## Calculated maximum atomic spin moments of crystals of four elements

For 13 crystals of four elements, the table gives the maximum atomic spin moments as calculated with PBE. The calculations were run in Quantum ESPRESSO 7.5. No calculation is involved in the mean atomic mass, which is obtained from the formula.

| crystal | structure | max. spin moment of an atom (μB) | mean atomic mass (u) |
|---|---|---|---|
| HfTi2NbO8 | P-4m2 | 0.2 | 41.26 |
| CdNi4HgO8 | I-4m2 | 0.7 | 48.27 |
| RuSnPb2O6 | I4/m | 1.1 | 73.02 |
| Sr2HfRuO6 | P4/mcc | 1.1 | 55.08 |
| Sr2ZrRuO6 | P4/mcc | 1.1 | 46.35 |
| FeCoNi2B4 | Cm | 1.1 | 34.43 |
| HfTiCr2N4 | P2/m | 2.1 | 48.30 |
| MnCdPb2O4 | P4/mmm | 2.3 | 80.72 |
| Mn3Co3AsP2 | P-62m | 2.9 | 53.16 |
| La2MnAlO6 | P4/mmm | 2.9 | 45.57 |
| MnFe2Co2Ni7 | Pmmm | 3.1 | 57.95 |
| Fe2RuSbO6 | R3 | 3.5 | 43.05 |
| MnFe4CoO8 | F-43m | 3.5 | 33.23 |

In this table, the mean atomic mass and the maximum atomic spin moment show no clear relation to each other. If only the 5 crystals that contain manganese are considered, the mean maximum atomic spin moment is 2.9 μB. The remaining crystals give a mean of 1.4 μB.